## Crystals that contain iron, computed mean nearest-neighbour distance and density

Calculated mean nearest-neighbour distance and density for 9 crystals that contain iron follow. Method: SevenNet-0, program: SevenNet 0.13.0.

```
crystal,mean nearest-neighbour distance (Å),density (g/cm³)
HfFeIr6 (Fm-3m),2.75,19.51
HfFe2 (cubic Laves),2.62,11.24
FeNi2Pt (R-3m),2.54,12.29
Fe5Ni4Pt (P4/mmm),2.51,9.90
CaFe2As2 (I4/mmm),2.48,5.99
FeCoNi2 (F-43m),2.43,8.78
FeCl3 (ReO3 type),2.34,2.62
NbFePb2O6 (P4/mmm),2.15,8.20
NbFeO4 (Cmmm),2.01,5.07
```

Of all entries, HfFeIr6 shows the largest mean nearest-neighbour distance (2.75 Å) and NbFeO4 the smallest (2.01 Å). A larger mean nearest-neighbour distance generally goes with a higher density, though not in every case. The tendency does not hold for HfFe2 and FeNi2Pt. Despite a larger mean nearest-neighbour distance (2.62 Å against 2.54 Å), HfFe2 has a lower density, 11.24 g/cm³ against 12.29 g/cm³.